Crystals that contain hafnium, with calculated densities of states near the Fermi level

For 19 crystals that contain hafnium we calculated the densities of states near the Fermi level with PBEsol, using Quantum ESPRESSO, and collected the results in the table below. The crystal structures were relaxed beforehand with a different method, PBE. The column with the mean atomic mass was not calculated. It is simply worked out from the chemical formula.

| crystal | structure | DOS within 0.2 eV of the Fermi level (states/eV per atom) | mean atomic mass (u) |
|---|---|---|---|
| HfGaAu | P-6m2 | 0.503 | 148.4 |
| Hf3Mn | P4/mmm | 1.296 | 147.6 |
| Hf4ZnPbC2 | P-6m2 | 0.396 | 126.3 |
| Hf3CoRu2As3 | Amm2 | 0.527 | 113.5 |
| SrHfNi2Sb2 | R3m | 0.258 | 104.5 |
| HfW3N4 | Cmmm | 0.475 | 98.3 |
| ZrHf2CN2 | Imm2 | 0.268 | 81.4 |
| Hf2TiWN4 | P2/m | 0.337 | 80.6 |
| ZrHf2BC2 | P3m1 | 0.241 | 80.5 |
| Hf2ZnGeP4 | I-4 | 0.357 | 77.4 |
| ZrHf2MoN4 | Pmm2 | 0.354 | 75.0 |
| Hf2CoNi2Si4 | Imm2 | 0.676 | 71.7 |
| HfGeN2 | P4/mmm | 0.358 | 69.8 |
| ZrHf2CrN4 | Pmm2 | 0.414 | 69.5 |
| HfNb2N3 | I4/mmm | 0.412 | 67.7 |
| HfCrCN | P4/mmm | 0.463 | 64.1 |
| HfNb4C2N3 | R-3m | 0.410 | 61.6 |
| HfTiSi4 | F222 | 0.352 | 56.4 |
| HfTi3N4 | Cmmm | 0.421 | 47.3 |

Knowing the density of states near the Fermi level of a crystal in this table tells you little about its mean atomic mass. The density of states near the Fermi level ranges from 0.241 states/eV per atom for ZrHf2BC2 to 1.296 states/eV per atom for Hf3Mn.